# Crystals that contain silicon: mean nearest-neighbour distance, density of states near the Fermi level and minimum optical phonon frequency

The table lists mean nearest-neighbour distance, density of states near the Fermi level and minimum optical phonon frequency for 9 crystals that contain silicon. We compute every value with RPBE, running SIESTA 5.4.2.

```json
[
  {"crystal": "NiSi2 (fluorite)", "mean nearest-neighbour distance (Å)": 2.378, "DOS within 0.2 eV of the Fermi level (states/eV per atom)": 0.3, "min. optical phonon at Γ (cm⁻¹)": 301.41},
  {"crystal": "FeSi2 (P4/mmm)", "mean nearest-neighbour distance (Å)": 2.360, "DOS within 0.2 eV of the Fermi level (states/eV per atom)": 0.4, "min. optical phonon at Γ (cm⁻¹)": 222.44},
  {"crystal": "TaSiC2 (P-4m2)", "mean nearest-neighbour distance (Å)": 1.992, "DOS within 0.2 eV of the Fermi level (states/eV per atom)": 0.5, "min. optical phonon at Γ (cm⁻¹)": 193.73},
  {"crystal": "TiTaSi2 (Cmmm)", "mean nearest-neighbour distance (Å)": 2.594, "DOS within 0.2 eV of the Fermi level (states/eV per atom)": 0.5, "min. optical phonon at Γ (cm⁻¹)": -38.54},
  {"crystal": "Ti2SiGe (C2/m)", "mean nearest-neighbour distance (Å)": 2.639, "DOS within 0.2 eV of the Fermi level (states/eV per atom)": 0.6, "min. optical phonon at Γ (cm⁻¹)": 82.16},
  {"crystal": "WSi2 (P4/mmm)", "mean nearest-neighbour distance (Å)": 2.441, "DOS within 0.2 eV of the Fermi level (states/eV per atom)": 0.6, "min. optical phonon at Γ (cm⁻¹)": 193.13},
  {"crystal": "NbSiC2 (P-4m2)", "mean nearest-neighbour distance (Å)": 1.991, "DOS within 0.2 eV of the Fermi level (states/eV per atom)": 0.7, "min. optical phonon at Γ (cm⁻¹)": 196.43},
  {"crystal": "MoSiC2 (P-4m2)", "mean nearest-neighbour distance (Å)": 1.964, "DOS within 0.2 eV of the Fermi level (states/eV per atom)": 0.7, "min. optical phonon at Γ (cm⁻¹)": 204.16},
  {"crystal": "YMoSi (P4/nmm)", "mean nearest-neighbour distance (Å)": 2.747, "DOS within 0.2 eV of the Fermi level (states/eV per atom)": 0.8, "min. optical phonon at Γ (cm⁻¹)": 123.49}
]
```

Of all these crystals, TiTaSi2 shows the lowest minimum optical phonon frequency at -38.54 cm⁻¹, while NiSi2 reaches 301.41 cm⁻¹, the highest minimum optical phonon frequency here. If we compare any two crystals, the one with the higher minimum optical phonon frequency most often has the smaller mean nearest-neighbour distance. Take NiSi2 and NbSiC2. The minimum optical phonon frequency of NiSi2 is higher, 301.41 cm⁻¹ against 196.43 cm⁻¹, but its mean nearest-neighbour distance, 2.378 Å, is larger than that of NbSiC2, 1.991 Å. With 193.73 cm⁻¹ for TaSiC2 and 193.13 cm⁻¹ for WSi2, the minimum optical phonon frequency barely differs, yet we get 1.992 Å and 2.441 Å for the mean nearest-neighbour distance.

When a phonon frequency in the table shows up negative, read it as imaginary. An imaginary frequency means the crystal does not stay stable in this form.